**Computed volume per atom, elastic constant C11 and basal-plane lattice thermal conductivity at 300 K for a set of crystals of space group I-4m2**

For 7 crystals of space group I-4m2, the volume per atom, elastic constant C11 and basal-plane lattice thermal conductivity at 300 K listed here were obtained from calculations with PET-OMat-S, carried out in UPET. Calculations of this kind do not show whether all of these crystals can be made, and some of them exist only on paper.

```
crystal     volume per atom (Å³)  C11 (GPa)  basal-plane lattice thermal conductivity at 300 K (W/(m K))
MgZn2SeS2                   22.3     103.32                                                           12
In3AsP2                     27.5      99.35                                                           34
Al2In3P5                    24.0     125.06                                                           30
Al3As2P                     22.6     135.45                                                           50
AlIn2N3                     14.1     256.00                                                           75
ZnCd2Te2Se                  31.9      64.81                                                            6
Al2InP2N                    18.2     164.29                                                           17
```

Of the crystals in the table, ZnCd2Te2Se has the largest volume per atom, at 31.9 Å³, and AlIn2N3 the smallest, at 14.1 Å³. As a rule, the volume per atom and the elastic constant C11 move in opposite directions in this table, although individual crystals may depart from this. An exception is found in Al2In3P5 and MgZn2SeS2. The volume per atom of Al2In3P5 is larger (24.0 Å³ against 22.3 Å³), but its elastic constant C11, at 125.06 GPa, is higher than that of MgZn2SeS2, at 103.32 GPa.